# Lattice parameter a and density for crystals with the rutile structure

For 9 crystals with the rutile structure I ran PET-MAD-S 1.6 calculations in UPET 0.3.1. The table gives the resulting lattice parameter a and density. The mean atomic mass follows from the formula alone.

| crystal | a (Å) | mean atomic mass (u) | density (g/cm³) |
|---|---|---|---|
| Rb2O | 6.39 | 62.31 | 3.44 |
| RuS2 | 5.43 | 55.06 | 5.25 |
| CdCl2 | 6.25 | 61.10 | 3.98 |
| RuO2 | 4.48 | 44.36 | 7.08 |
| VS2 | 5.72 | 38.35 | 3.64 |
| OsO2 | 4.48 | 74.08 | 11.57 |
| RuSe2 | 5.65 | 86.34 | 7.05 |
| ZrO2 | 4.87 | 41.07 | 5.30 |
| CaH2 | 5.07 | 14.03 | 1.48 |

Along the group series RuO2 4.48 Å, RuS2 5.43 Å, RuSe2 5.65 Å, the lattice parameter a grows without a break. The lattice parameter a and the density tend to move in opposite directions here. One exception: CdCl2 has a larger lattice parameter a than CaH2, 6.25 Å against 5.07 Å, but its density is higher, 3.98 g/cm³ against 1.48 g/cm³.